Below are the maximum atomic spin moment and maximum gap near the Fermi level of 7 point defects in crystals that contain oxygen. None of these numbers are measured. They come from PBEsol calculations done in VASP 6.6.1.

```
crystal     crystal structure                                             defect  max. spin moment of an atom (μB)  max. gap near the Fermi level (eV)
NaClO4                   Cmcm                       Na vacancy, cell of 35 atoms                             0.066                               5.613
ZrHfO4                  I-4m2                         Sc-doped, cell of 30 atoms                             0.080                               4.000
CaMgC2O6                  R-3                       Mg vacancy, cell of 39 atoms                             0.138                               5.038
AlGaO3                     Cm                         Cd-doped, cell of 30 atoms                             0.187                               2.842
La2O3                    C2/m  25% Ba, −4.5% biaxial strain in the (11-20) plane                             0.227                               3.410
SiO2                   P6_322                                           8.33% Sb                             0.240                               3.279
Ga4SiSnO10               Amm2                                              10% N                             0.532                               0.970
```

Crystals with a larger maximum gap near the Fermi level tend to have a smaller maximum atomic spin moment, though this is a tendency rather than a strict rule. The Mg vacancy in CaMgC2O6 and Sc-doped ZrHfO4 are a case where the trend breaks. Although the Mg vacancy in CaMgC2O6 has the larger maximum gap near the Fermi level, at 5.038 eV versus 4.000 eV, its maximum atomic spin moment is larger, at 0.138 μB versus 0.080 μB. The maximum atomic spin moment is largest for Ga4SiSnO10 with 10% N, with 0.532 μB, and smallest for the Na vacancy in NaClO4, with 0.066 μB.